# Results for films with (11-20) faces that contain copper, mean nearest-neighbour distance, work function and density of states near the Fermi level

The table below lists mean nearest-neighbour distance, work function and density of states near the Fermi level for 10 films with (11-20) faces that contain copper, all calculated with PBEsol in the unnamed code.

```
crystal	crystal structure	film	mean nearest-neighbour distance (Å)	work function (eV)	DOS within 0.2 eV of the Fermi level (states/eV per atom)
AlCu(11-20)	WC type	13.8 Å	2.4986	4.16	0.252
ScInCu(11-20)	P6_3/mmc	9.0 Å	2.6878	4.35	0.858
CoCuSn2(11-20)	P-3m1	6.0 Å	2.5237	4.45	0.702
Cu4Ag3Pt(11-20)	R3m	5.4 Å	2.5319	4.47	0.389
CoNiCu(11-20)	P3m1	3.7 Å	2.3316	4.51	1.292
CoCu2Ag(11-20)	P-6m2	3.9 Å	2.4347	4.53	0.611
CoCu3(11-20)	R-3m	3.7 Å	2.3793	4.54	0.634
Al4CuPt(11-20)	R-3m	4.1 Å	2.4489	4.56	0.627
Al3Co3Cu3Ir(11-20)	–	8 Å, Co at the surface	2.3702	4.64	0.735
MgZnCuP2(11-20)	–	8 Å, Cu at the surface	2.3568	4.90	0.403
```

In general, a larger mean nearest-neighbour distance goes with a smaller work function in this table. An exception shows up with Al4CuPt(11-20), whose mean nearest-neighbour distance of 2.4489 Å is larger than that of CoNiCu(11-20) (2.3316 Å). Its work function, 4.56 eV, is nonetheless larger than the 4.51 eV of CoNiCu(11-20). The largest mean nearest-neighbour distance in the table belongs to ScInCu(11-20) at 2.6878 Å, and the smallest to CoNiCu(11-20) at 2.3316 Å.